**Results for crystals that contain silicon: bulk modulus, Young's modulus, mean nearest-neighbour distance and maximum zone-centre phonon frequency without LO shift**

This table collects the bulk modulus, Young's modulus, mean nearest-neighbour distance and maximum zone-centre phonon frequency without LO shift of 15 crystals that contain silicon. Each value was calculated in UPET with PET-OMAD-S.

\begin{tabular}{lrrrrr}
\hline
crystal & structure & bulk modulus (GPa) & Young's modulus (GPa) & mean nearest-neighbour distance (Å) & max. phonon at Γ, no LO shift (cm⁻¹) \\
\hline
ZnCuAgSiSe4 & I-4 & 66 & 61.6 & 2.375 & 391.5 \\
HfTi2TaSi4 & Pm & 158 & 248.5 & 2.496 & 447.2 \\
SrSi2 & P6/mmm & 51 & 43.3 & 2.676 & 416.5 \\
ZrHfTi2Si8 & Cm & 131 & 229.0 & 2.524 & 445.3 \\
Ta2MoSi6 & C222 & 184 & 306.4 & 2.547 & 410.9 \\
HfSi5C6 & R3 & 194 & 302.7 & 1.904 & 847.5 \\
Si3SnPbC3 & Pmm2 & 122 & 192.8 & 2.082 & 746.9 \\
BaSrSi4 & I-4m2 & 51 & 79.4 & 2.632 & 430.8 \\
NbWSi4 & P4/mmm & 185 & 326.9 & 2.623 & 396.4 \\
LiCu2Si & Heusler & 108 & 129.8 & 2.460 & 440.0 \\
SiGe4SnN8 & R3m & 232 & 382.6 & 1.929 & 905.2 \\
HfTa2Si3C6 & P3m1 & 193 & 193.9 & 1.960 & 826.7 \\
W3Mo2Si10 & C2/m & 209 & 390.4 & 2.592 & 427.2 \\
HfRuSi & Pnma & 187 & 228.3 & 2.532 & 402.4 \\
TaSi5Ge6 & Pmm2 & 76 & 75.0 & 2.409 & 390.2 \\
\hline
\end{tabular}

The table shows a tendency for the bulk modulus to be higher in crystals whose Young's modulus is higher. The comparison of HfTi2TaSi4 with HfTa2Si3C6 departs from the trend: the Young's modulus is 248.5 GPa for HfTi2TaSi4 and 193.9 GPa for HfTa2Si3C6, but the bulk modulus is 158 GPa and 193 GPa, so HfTi2TaSi4 has the lower value. Whether each of these crystals can actually be made is not established by such calculations. Some are known only on paper.